Mean nearest-neighbour distance, density of states near the Fermi level and work function for a set of films that contain zinc

The mean nearest-neighbour distance, density of states near the Fermi level and work function given here for 11 films that contain zinc were calculated, with PBE as the method and CP2K 2026.2 as the code.

<table>
<tr><th>crystal</th><th>crystal structure</th><th>film</th><th>mean nearest-neighbour distance (Å)</th><th>DOS within 0.2 eV of the Fermi level (states/eV per atom)</th><th>work function (eV)</th></tr>
<tr><td>Zr10Zn3Cd2(100)</td><td>–</td><td>8 Å, Cd at the surface</td><td>2.96</td><td>1.13</td><td>3.4</td></tr>
<tr><td>Zr2Zn(100)</td><td>–</td><td>8 Å, Zn at the surface</td><td>2.93</td><td>1.16</td><td>3.5</td></tr>
<tr><td>MgSc6Zn2Al3(110)</td><td>–</td><td>7 Å, Zn at the surface</td><td>2.92</td><td>0.99</td><td>4.0</td></tr>
<tr><td>ZnPd2(010)</td><td>Pnma</td><td>4.2 Å</td><td>2.60</td><td>0.46</td><td>4.6</td></tr>
<tr><td>ZnNi(110)</td><td>P4/mmm</td><td>7.7 Å</td><td>2.49</td><td>0.49</td><td>4.5</td></tr>
<tr><td>Zr10Zn3Cu2(100)</td><td>–</td><td>8 Å, Cu at the surface</td><td>2.87</td><td>1.15</td><td>3.7</td></tr>
<tr><td>Sc2ZnPt(110)</td><td>Heusler</td><td>6.9 Å</td><td>2.79</td><td>0.91</td><td>3.8</td></tr>
<tr><td>Ti2Zn(001)</td><td>I4/mmm</td><td>21.4 Å</td><td>2.77</td><td>1.22</td><td>3.6</td></tr>
<tr><td>LiZn(111)</td><td>Fd-3m</td><td>3.5 Å</td><td>2.59</td><td>0.27</td><td>3.7</td></tr>
<tr><td>Hf3ZnGe2(101)</td><td>–</td><td>8 Å, Zn at the surface</td><td>2.71</td><td>0.55</td><td>4.2</td></tr>
<tr><td>ZnNi2Hg(110)</td><td>–</td><td>8 Å, Hg at the surface</td><td>2.52</td><td>0.61</td><td>4.5</td></tr>
</table>

In most cases, the crystal with the larger mean nearest-neighbour distance has the smaller work function. Compare MgSc6Zn2Al3(110) and Ti2Zn(001): MgSc6Zn2Al3(110) has a larger mean nearest-neighbour distance, 2.92 Å against 2.77 Å, and still its work function of 4.0 eV is larger than the 3.6 eV of Ti2Zn(001). At the top of the range in work function sits ZnPd2(010) with 4.6 eV, and at the bottom Zr10Zn3Cd2(100) with 3.4 eV. Splitting the table helps here: 3 crystals contain zirconium, with a mean work function of 3.5 eV, while the other crystals average 4.1 eV.